The following table reports calculated elastic constant C11, Debye temperature, volume per atom and elastic constant C13 for 12 crystals that contain titanium, obtained with r2SCAN in the unnamed plane-wave code.

```
crystal    structure  C11 (GPa)  elastic Debye temperature (K)  volume per atom (Å³)  C13 (GPa)
TiSF2         P4/mmm      252.9                          570.4                  17.5      25.37
TiTaAlRu        P4mm      324.1                          345.8                  15.9     135.81
Ti2RuMo       P4/mmm      334.1                          423.8                  15.0     129.43
HfTiB2        P4/mmm      283.0                          471.4                  12.9      59.79
Ti2Mo2CN       I-4m2      410.3                          491.6                  12.6     136.47
ZrHf2TiN4      I-4m2      583.8                          604.1                  11.3     119.74
HfTi2C3        P-3m1      502.2                          724.4                  10.9     130.44
TiNb2C3        P-3m1      570.3                          820.8                  10.9     168.20
TiNbCN        P4/mmm      549.6                          828.1                  10.4     131.57
TiNb2MoN4       P3m1      549.1                          788.2                  10.4     167.47
TiAlC2        P4/mmm      391.1                          829.0                  10.0     139.07
TiNbB4        P6/mmm      657.8                         1041.8                   8.9     140.06
```

Among the crystals considered, TiNbB4 has the highest elastic constant C11 (657.8 GPa), whereas TiSF2 has the lowest elastic constant C11 (252.9 GPa). The volume per atom and the elastic constant C11 are inversely correlated: where the volume per atom is larger, the elastic constant C11 is usually lower. This trend is not without exceptions. ZrHf2TiN4 has a larger volume per atom than TiAlC2 (11.3 Å³ against 10.0 Å³), yet its elastic constant C11 is higher (583.8 GPa against 391.1 GPa). The 4 crystals that contain niobium have a mean elastic constant C11 of 581.7 GPa, compared with 385.2 GPa for the remaining crystals.